## Densities of states near the Fermi level of crystals of four elements

For 6 crystals of four elements, the densities of states near the Fermi level were calculated with r2SCAN+D3(BJ) in the unnamed plane-wave code and collected in the table below. Before these calculations, all structures had been relaxed using PBE. The mean atomic mass came from the formula alone and needed no calculation.

| crystal | DOS within 0.2 eV of the Fermi level (states/eV per atom) | mean atomic mass (u) |
|---|---|---|
| ZrWSi2Ge2 (Amm2) | 0.335 | 79.4 |
| Si4Ge4SnC (Imm2) | 0.099 | 53.4 |
| Nb2V2CN3 (Cm) | 0.431 | 42.7 |
| GaInSbP (P3m1) | 0.127 | 84.3 |
| ZrHfCN (Pmn2_1) | 0.298 | 73.9 |
| GaInAsN (R3m) | 0.262 | 68.4 |

Between the density of states near the Fermi level and the mean atomic mass, the table revealed no consistent tendency.